**Crystals of space group R3m, Debye temperature, shear modulus and elastic constant C44 from calculation**

We report calculated Debye temperature, shear modulus and elastic constant C44 for 7 crystals of space group R3m. Calculations used PET-OMat-S in UPET.

\begin{tabular}{lrrr}
\hline
crystal & elastic Debye temperature (K) & shear modulus (GPa) & C44 (GPa) \\
\hline
Al2In5Sb2P5 & 275 & 28 & 24.83 \\
NaZrS2 & 349 & 30 & 21.74 \\
HfWMoC2 & 444 & 123 & 116.00 \\
Sc2AlGa2N5 & 684 & 106 & 87.69 \\
AlGa4Sb2As3 & 284 & 32 & 29.44 \\
GaIn7Sb7As & 182 & 17 & 14.70 \\
HfVWC2 & 474 & 130 & 119.13 \\
\hline
\end{tabular}

In most cases the shear modulus is higher where the elastic constant C44 is higher. Compared with NaZrS2, Al2In5Sb2P5 has a higher elastic constant C44 (24.83 GPa against 21.74 GPa), while its shear modulus is lower (28 GPa against 30 GPa). For the subset of 3 crystals that contain antimony, the mean shear modulus is 26 GPa. For the remaining crystals it is 97 GPa.